### Crystals of space group Pmn2_1: volume per atom, density and density of states near the Fermi level

The table lists volume per atom, density and density of states near the Fermi level for 14 crystals of space group Pmn2_1, calculated at the PBE level with GPAW 26.7.0. Mean atomic masses derive from the chemical formulas, not from the calculations.

| crystal | volume per atom (Å³) | density (g/cm³) | DOS within 0.2 eV of the Fermi level (states/eV per atom) | mean atomic mass (u) |
|---|---|---|---|---|
| InNi2Bi | 17.78 | 10.30 | 0.66 | 110 |
| TiTaSiGe | 16.20 | 8.45 | 0.63 | 82 |
| CrFeBP | 9.86 | 6.30 | 0.61 | 37 |
| VWC | 11.77 | 11.60 | 0.54 | 82 |
| HfTaSiGe | 17.51 | 10.91 | 0.54 | 115 |
| CoAgGe2 | 16.78 | 7.72 | 0.53 | 78 |
| Ga2CoCu | 13.33 | 8.15 | 0.51 | 65 |
| CoCuGe2 | 14.16 | 7.85 | 0.46 | 67 |
| TiPtSi2 | 14.67 | 8.46 | 0.43 | 75 |
| NiPdB | 11.43 | 8.52 | 0.34 | 59 |
| NiPdSiGe | 14.47 | 7.63 | 0.28 | 66 |
| PdPtGe2 | 16.72 | 11.09 | 0.28 | 112 |
| NiPdSi2 | 13.75 | 6.68 | 0.27 | 55 |
| CoPtSi2 | 13.65 | 9.43 | 0.22 | 78 |

Extremes of density: VWC at 11.60 g/cm³ and CrFeBP at 6.30 g/cm³. Where the density is higher, the mean atomic mass is usually higher too. One departure: NiPdB exceeds CoAgGe2 in density (8.52 g/cm³ against 7.72 g/cm³), while its mean atomic mass of 59 u is lower than the 78 u of CoAgGe2. More room per atom (16.78 Å³, against 11.43 Å³ for NiPdB) makes CoAgGe2 the less dense crystal, despite its heavier atoms.